The maximum gap near the Fermi level and defect formation energy of oxygen vacancies

We have now completed PBEsol calculations in Quantum ESPRESSO for 11 oxygen vacancies, and the table below gives the resulting maximum gap near the Fermi level and defect formation energy for each of them.

| crystal | crystal structure | defect | max. gap near the Fermi level (eV) | defect formation energy (eV) |
|---|---|---|---|---|
| Zn2Al3GaO8 | R-3m | O vacancy (next to 2 Al, 1 Ga and 1 Zn), cell of 27 atoms | 2.260 | 5.46 |
| Mg2Zn3CdO6 | P3m1 | O vacancy (site 2 of 6), cell of 47 atoms | 0.776 | 3.95 |
| TiO2 | P4_2/mnm | O vacancy, cell of 23 atoms | 2.213 | 4.87 |
| W4S3O5 | – | O vacancy (site 4 of 4), sheet, cell of 35 atoms | 0.904 | 4.48 |
| GaBO3 | R-3c | O vacancy, cell of 39 atoms | 3.065 | 5.97 |
| Mg2Zn3O5 | R3m | O vacancy (site 2 of 5), cell of 29 atoms | 1.544 | 3.83 |
| SiGeSn2O8 | Cmmm | O vacancy (next to 1 Ge and 2 Sn), cell of 23 atoms | 1.558 | 3.92 |
| YAlO3 | Imma | O vacancy (5-fold site), cell of 39 atoms | 2.594 | 6.59 |
| ScAl2GaO6 | R3 | O vacancy (site 1 of 2), cell of 39 atoms | 2.234 | 6.38 |
| LaYTa2O8 | C2 | O vacancy (site 1 of 4), cell of 23 atoms | 2.441 | 6.06 |
| BaSnO3 | P4/mmm | O vacancy (site 2 of 2), −3% biaxial strain in the (001) plane, cell of 29 atoms | 1.549 | 4.32 |

Looking across the table, the defect formation energy and the maximum gap near the Fermi level mostly move together, so that a higher defect formation energy usually comes with a larger maximum gap near the Fermi level. Against this trend, the O vacancy in W4S3O5 combines a higher defect formation energy than the O vacancy in SiGeSn2O8 (4.48 eV versus 3.92 eV) with a maximum gap near the Fermi level that is smaller (0.904 eV versus 1.558 eV). Taking the mean maximum gap near the Fermi level separately, we obtain 2.520 eV for the 3 crystals that contain gallium and 1.697 eV for all others. The defects are taken to be neutral, and the energies quoted assume that atoms are exchanged with the pure elements.